So what we're looking at is shear modulus, formation energy and longitudinal speed of sound for 8 crystals of space group Cmcm, all calculated with MACE-MPA-0+D3(BJ) in MACE.

```
crystal,shear modulus (GPa),formation energy (eV/atom),longitudinal speed of sound (km/s)
LiAgS,13.23,-0.6919,3.20
SiPbO3,72.47,-2.0238,5.15
CsAgO,7.00,-0.8195,2.63
SrAgPO4,22.15,-2.3691,4.87
CuAgSe,16.40,-0.0175,3.02
CaAgPO4,39.33,-2.4004,5.81
BaSrZr2O6,78.96,-3.4669,6.70
MgAgPO4,37.84,-2.1905,5.87
```

- The formation energy spans from -3.4669 eV/atom for BaSrZr2O6 up to -0.0175 eV/atom for CuAgSe.
- A crystal with a higher longitudinal speed of sound here usually has a lower formation energy, though it isn't a strict rule.
- If you compare LiAgS with CsAgO, it goes against the trend. LiAgS has the higher longitudinal speed of sound (3.20 km/s against 2.63 km/s), and still its formation energy (-0.6919 eV/atom) is higher than that of CsAgO (-0.8195 eV/atom).